For this screening we calculated the minimum direct gaps of 11 crystals of three elements using HSE06+D3(BJ) as implemented in VASP 6.6.1, and the results are collected in the table. Structural relaxation was done in a separate step with r2SCAN+D3(BJ), ahead of these calculations. The mean atomic mass listed for each crystal is fixed by its formula and is not an outcome of the calculations.

```
crystal,mean atomic mass (u),minimum direct gap (eV)
Zn2In2S5 (R3m),57.86,0.9
Al2TeSe (R3m),65.13,2.1
Ga2TeSe (R3m),86.50,1.2
GeSeS (P2/m),61.22,0.8
H3C4N (P-1),8.13,0.5
Sb2AsS2 (C2/m),76.51,0.8
In2SeS (R3m),85.17,1.4
GaSeBr7 (Pc),78.67,3.2
WMo2S6 (P-6m2),63.12,1.9
P8Se11O (P1),56.62,2.7
In2TeSe (R3m),109.05,0.8
```

The mean atomic mass does not follow the minimum direct gap in any obvious way here. The minimum direct gap spans from 0.5 eV for H3C4N up to 3.2 eV for GaSeBr7.